I used VASP with PBE to calculate the elastic constant C11, band gap, transverse speed of sound and elastic constant C44 of 6 crystals that contain magnesium. The table collects the results.

```
crystal	structure	C11 (GPa)	band gap (eV)	transverse speed of sound (km/s)	C44 (GPa)
MgZn4O5	R-3m	271.00	1.20	3.348	57
Mg3ZnO4	P3m1	188.47	2.08	3.701	43
MgGa2P2	P6_3/mmc	133.92	0.00	3.323	33
MgCd2S3	P6_3mc	79.47	1.59	2.157	16
BaMg2Sb2	P-3m1	69.48	0.84	2.368	26
MgIn3	P4/mmm	53.34	0.00	1.321	10
```

The elastic constant C11 tends to grow with the elastic constant C44, with some exceptions. I note BaMg2Sb2 and MgCd2S3 as one departure from the rule. The elastic constant C44 of BaMg2Sb2 (26 GPa) is higher than that of MgCd2S3 (16 GPa), and still its elastic constant C11, 69.48 GPa, is lower than 79.47 GPa. Of the crystals listed, MgZn4O5 has the highest elastic constant C11 (271.00 GPa) and MgIn3 the lowest elastic constant C11 (53.34 GPa). I expect the band gaps from PBE to be smaller than measured ones, as is usual for this method.